The table below lists the mean nearest-neighbour distance and surface energy of 16 films with (10-10) faces that contain nitrogen. All values were calculated with PET-OMat-S in UPET.

```
crystal            crystal structure    film  mean nearest-neighbour distance (Å)  surface energy (J/m²)
ScInN2(10-10)                   R-3m   3.8 Å                                 2.14                  1.502
Hf3CN2(10-10)                  P-3m1  11.0 Å                                 2.17                  2.533
NbN(10-10)                 NiAs type   7.5 Å                                 2.17                  1.610
Zr2CN(10-10)                    R-3m   4.7 Å                                 2.11                  2.863
Zr2AlN(10-10)               P6_3/mmc   8.4 Å                                 2.37                  1.889
AlN(10-10)                  wurtzite   5.4 Å                                 1.80                  1.980
ZrHf2Ta3N6(10-10)              P-62m  13.7 Å                                 2.17                  2.131
TaN(10-10)                 NiAs type   7.5 Å                                 2.16                  1.685
ScGaN2(10-10)                   R-3m   5.4 Å                                 1.94                  1.249
TaMoN2(10-10)                  P-3m1   4.9 Å                                 2.12                  1.725
Mo2N(10-10)                 P6_3/mmc   7.5 Å                                 2.13                  2.424
GaN(10-10)                  wurtzite  11.2 Å                                 1.91                  1.591
Ta2N(10-10)                CdI2 type  10.8 Å                                 2.14                  2.691
MgGeN2(10-10)                   R-3m   3.4 Å                                 2.00                  1.947
HfTi2N3(10-10)                 P-3m1   7.9 Å                                 2.04                  2.469
Zr2HfN3(10-10)                 P-3m1  11.1 Å                                 2.18                  2.270
```

The surface energy is highest for Zr2CN(10-10) (2.863 J/m²) and lowest for ScGaN2(10-10) (1.249 J/m²). The mean nearest-neighbour distance does not follow the surface energy in any obvious way here. For the 4 crystals that contain hafnium, the mean surface energy comes to 2.351 J/m². The other crystals give a mean of 1.930 J/m².